# Computed Young's modulus and entropy at 298 K for crystals that contain platinum

Below are 8 crystals that contain platinum with their Young's modulus and entropy at 298 K. All values were calculated with PBEsol using VASP 6.6.1.

| crystal | structure | Young's modulus (GPa) | entropy at 298 K (J/(K·mol of atoms)) |
|---|---|---|---|
| PtSb | NiAs type | 98.38 | 44 |
| LuY3Pt4Sb4 | P-43m | 139.10 | 39 |
| YScPt2Sb2 | P-4m2 | 145.68 | 37 |
| ZrPt | Cmcm | 158.85 | 39 |
| PtGe | Pnma | 166.65 | 38 |
| V3Pt | Pm-3n | 277.72 | 29 |
| HfPtSi | Pnma | 283.93 | 31 |
| PtW | Pmma | 422.77 | 36 |

PtW comes out on top for Young's modulus with 422.77 GPa, while PtSb sits at the bottom with 98.38 GPa. There is a general tendency here: the Young's modulus is mostly lower where the entropy at 298 K is higher. PtW doesn't follow this tendency: its entropy at 298 K is higher than that of V3Pt (36 J/(K·mol of atoms) against 29 J/(K·mol of atoms)), yet its Young's modulus is higher (422.77 GPa against 277.72 GPa).